For 14 crystals that contain calcium, the table gives the transverse speed of sound, longitudinal speed of sound, volume per atom and shear modulus as we calculate them with SevenNet-l3i5, using SevenNet.

```
crystal,structure,transverse speed of sound (km/s),longitudinal speed of sound (km/s),volume per atom (Å³),shear modulus (GPa)
BaCaRu2O6,P4/mmm,2.924,6.041,12.7,53.08
CaIrS2O,Cmcm,2.219,4.341,16.9,30.20
CaCdF4,C2/m,2.619,5.332,13.9,31.17
CaLiAlCu,F-43m,2.320,4.756,18.1,16.98
CaCuSe2,P4/mmm,1.699,3.764,23.2,13.54
Ca2TiMnO6,Fm-3m,4.681,8.399,11.3,90.04
SrCaIr2O6,Amm2,2.719,5.269,12.2,61.27
BaCaNb2O6,P4/mmm,3.355,6.741,13.8,62.12
CaSn2PbO6,Fm-3m,3.409,6.012,13.7,81.50
SrCa3,Cu3Au type,1.860,3.451,45.4,6.58
SrCa2Sb2,P-3m1,1.746,3.591,36.5,11.40
SrCaNb2O6,Imm2,3.195,6.743,13.2,52.63
Ca2Ir2S5O,Amm2,1.718,3.966,18.4,17.09
Ca4Zr4S11O,P1,3.001,5.562,21.8,30.61
```

Ca2TiMnO6 gives the smallest volume per atom we find in this table, 11.3 Å³, while SrCa3 gives the largest volume per atom, 45.4 Å³. Sorting the rows by shear modulus shows that the volume per atom mostly drops along the way, so a higher shear modulus tends to mean a smaller volume per atom. The tendency does not hold for BaCaNb2O6 and BaCaRu2O6. Although BaCaNb2O6 has the higher shear modulus of the two, 62.12 GPa against 53.08 GPa, its volume per atom of 13.8 Å³ is larger than the 12.7 Å³ of BaCaRu2O6. For the remaining crystals the mean volume per atom is 27.4 Å³, while for the 9 that contain oxygen it is 14.9 Å³.

The results say nothing about whether all of these crystals can be made. Some of them exist only on paper.